Calculations with PBE+D3(BJ) in CP2K supplied the lattice parameter a and band gap shown for the 11 crystals of space group P6_3mc in this table.

| crystal | a (Å) | band gap (eV) |
|---|---|---|
| SiC | 3.0672 | 2.31 |
| MgZn2O3 | 3.2849 | 1.32 |
| SnC | 3.5799 | 1.62 |
| ZnS | 3.8058 | 2.11 |
| GaInSe2 | 3.9038 | 0.37 |
| ZnHgS2 | 3.9695 | 0.39 |
| AlGa2As3 | 4.0099 | 0.66 |
| Ga2InAs3 | 4.1137 | 0.00 |
| ZnTe | 4.3208 | 1.31 |
| LiCuSb | 4.3749 | 0.00 |
| AlGa2Bi3 | 4.5078 | 0.00 |

There is a broad tendency for the lattice parameter a to move opposite to the band gap, so that a larger band gap mostly comes with a smaller lattice parameter a. Among the crystals that break the pattern are ZnTe and GaInSe2, where a larger band gap for ZnTe (1.31 eV against 0.37 eV) goes with a larger lattice parameter a (4.3208 Å against 3.9038 Å). Taking only the 4 crystals that contain gallium, the band gap averages 0.26 eV, whereas the others average 1.29 eV.

With PBE+D3(BJ), calculated band gaps tend to fall below the measured values.